# Crystals of space group Pmm2, density, mean nearest-neighbour distance and formation energy

This entry collects density, mean nearest-neighbour distance and formation energy of 19 crystals of space group Pmm2. We calculated everything with rVV10, using the unnamed plane-wave code. Mean atomic mass comes straight from the formula, not from the calculations.

```json
[
  {"crystal": "Cd4Te2SeS", "density (g/cm³)": 6.271, "mean atomic mass (u)": 101.98, "mean nearest-neighbour distance (Å)": 2.76, "formation energy (eV/atom)": -0.3704},
  {"crystal": "CdSn5Se6", "density (g/cm³)": 5.844, "mean atomic mass (u)": 98.32, "mean nearest-neighbour distance (Å)": 2.92, "formation energy (eV/atom)": -0.4677},
  {"crystal": "WTe3O12", "density (g/cm³)": 6.361, "mean atomic mass (u)": 47.41, "mean nearest-neighbour distance (Å)": 1.90, "formation energy (eV/atom)": -0.9974},
  {"crystal": "CrGaS2Br2", "density (g/cm³)": 4.132, "mean atomic mass (u)": 57.61, "mean nearest-neighbour distance (Å)": 2.48, "formation energy (eV/atom)": -0.8590},
  {"crystal": "NbMo3Se8", "density (g/cm³)": 6.472, "mean atomic mass (u)": 84.38, "mean nearest-neighbour distance (Å)": 2.58, "formation energy (eV/atom)": -0.6383},
  {"crystal": "NbW2MoSe8", "density (g/cm³)": 7.589, "mean atomic mass (u)": 99.03, "mean nearest-neighbour distance (Å)": 2.58, "formation energy (eV/atom)": -0.5710},
  {"crystal": "ZnGe2SnO4", "density (g/cm³)": 4.939, "mean atomic mass (u)": 49.17, "mean nearest-neighbour distance (Å)": 2.07, "formation energy (eV/atom)": -1.2323},
  {"crystal": "Si7C9", "density (g/cm³)": 2.269, "mean atomic mass (u)": 19.04, "mean nearest-neighbour distance (Å)": 1.70, "formation energy (eV/atom)": 0.7333},
  {"crystal": "Ba2TaBiO6", "density (g/cm³)": 6.988, "mean atomic mass (u)": 76.06, "mean nearest-neighbour distance (Å)": 2.15, "formation energy (eV/atom)": -2.6436},
  {"crystal": "WMo3Te8", "density (g/cm³)": 7.763, "mean atomic mass (u)": 124.37, "mean nearest-neighbour distance (Å)": 2.77, "formation energy (eV/atom)": -0.1285},
  {"crystal": "TiSnPb2S6", "density (g/cm³)": 4.896, "mean atomic mass (u)": 77.33, "mean nearest-neighbour distance (Å)": 2.48, "formation energy (eV/atom)": -0.7306},
  {"crystal": "AlGa2BAs4", "density (g/cm³)": 3.951, "mean atomic mass (u)": 59.62, "mean nearest-neighbour distance (Å)": 2.23, "formation energy (eV/atom)": 0.3199},
  {"crystal": "TiNbMo2Te8", "density (g/cm³)": 6.874, "mean atomic mass (u)": 112.79, "mean nearest-neighbour distance (Å)": 2.78, "formation energy (eV/atom)": -0.2901},
  {"crystal": "NbWMo2Se8", "density (g/cm³)": 7.028, "mean atomic mass (u)": 91.70, "mean nearest-neighbour distance (Å)": 2.58, "formation energy (eV/atom)": -0.6056},
  {"crystal": "PtMo3Se8", "density (g/cm³)": 7.080, "mean atomic mass (u)": 92.89, "mean nearest-neighbour distance (Å)": 2.58, "formation energy (eV/atom)": -0.3673},
  {"crystal": "TlSbTeS", "density (g/cm³)": 6.800, "mean atomic mass (u)": 121.45, "mean nearest-neighbour distance (Å)": 3.00, "formation energy (eV/atom)": -0.1561},
  {"crystal": "Mo3SnTe8", "density (g/cm³)": 6.986, "mean atomic mass (u)": 118.95, "mean nearest-neighbour distance (Å)": 2.81, "formation energy (eV/atom)": -0.0292},
  {"crystal": "GaB3As2N2", "density (g/cm³)": 3.955, "mean atomic mass (u)": 35.00, "mean nearest-neighbour distance (Å)": 1.64, "formation energy (eV/atom)": 0.1440},
  {"crystal": "AlB3P2N2", "density (g/cm³)": 2.259, "mean atomic mass (u)": 18.67, "mean nearest-neighbour distance (Å)": 1.63, "formation energy (eV/atom)": 0.0402}
]
```

There is a general tendency for a higher mean atomic mass to come with a larger mean nearest-neighbour distance. WMo3Te8 and CdSn5Se6 don't fit this. The mean atomic mass of WMo3Te8 is higher (124.37 u vs. 98.32 u), but its mean nearest-neighbour distance of 2.77 Å is smaller than the 2.92 Å of CdSn5Se6. TlSbTeS comes out with the largest mean nearest-neighbour distance, 3.00 Å. The smallest mean nearest-neighbour distance belongs to AlB3P2N2, at 1.63 Å.